The following table covers 17 crystals of space group P2_1/c. It shows their calculated band gap on the k-point mesh, volume per atom and formation energy, obtained with PBE+U in VASP. A gap below 0.1 eV counts as zero. Keep in mind that the mean atomic mass is fixed by the formula. It is not an outcome of the calculations.

```
crystal,gap on the k-point mesh (eV),mean atomic mass (u),volume per atom (Å³),formation energy (eV/atom)
Eu2Mo3Si4,0.00,78,17.69,-0.34
Rb3CoO3,1.85,52,20.75,-1.48
MnTe2O6,1.66,45,15.45,-1.62
Rb3MnO3,1.75,51,21.48,-1.66
Cs2RbCrO3,1.22,64,23.47,-1.67
Mn2TeO4,1.55,43,15.37,-1.76
MnIn2FeO6,1.51,44,11.44,-1.87
MnCrIn2O6,1.32,43,11.37,-2.04
Li2FeS2O8,4.54,20,12.31,-2.11
VSbO3F,2.32,40,14.06,-2.34
La2TlCoO6,0.98,64,14.01,-2.50
Sm2CoPtO6,1.79,65,12.26,-2.55
Li3CrAl2O6,2.86,19,10.51,-2.71
CsLiCoF4,3.79,39,19.21,-2.77
Gd2MnCoO6,1.31,52,11.57,-2.82
Ti2NiP2O10,3.07,25,11.89,-2.90
Eu2HoTaO6,1.65,75,14.29,-3.60
```

On the whole, a larger band gap on the k-point mesh goes with a lower mean atomic mass in this table. A few crystals may not follow this. Sm2CoPtO6 and MnCrIn2O6 go against this tendency. Sm2CoPtO6 has the larger band gap on the k-point mesh of the two (1.79 eV and 1.32 eV), but its mean atomic mass of 65 u is higher than that of MnCrIn2O6, which is 43 u.